**Elemental crystals: calculated density and volume per atom**

The following table gives the density and volume per atom of 8 elemental crystals, as calculated with TM in ABACUS.

| crystal | density (g/cm³) | volume per atom (Å³) |
|---|---|---|
| Na (bcc) | 1.1 | 34.86 |
| Bi (bcc) | 11.7 | 29.76 |
| Sb (R-3m) | 6.9 | 29.34 |
| Ti (bcc) | 4.6 | 17.16 |
| Mo (bcc) | 10.2 | 15.55 |
| W (bcc) | 19.7 | 15.51 |
| Al (fcc) | 2.9 | 15.28 |
| Cu (fcc) | 9.3 | 11.31 |

No clear relation between the volume per atom and the density was evident in this table. Density was obtained as the mean atomic mass divided by the volume per atom. With the mass in u and the volume in Å³, the quotient was multiplied by 1.6605 to give g/cm³. Among these crystals, Cu had the smallest volume per atom (11.31 Å³) and Na the largest (34.86 Å³). Although the volume per atom of W, 15.51 Å³, was close to that of Al, 15.28 Å³, their density differed markedly, at 19.7 g/cm³ and 2.9 g/cm³.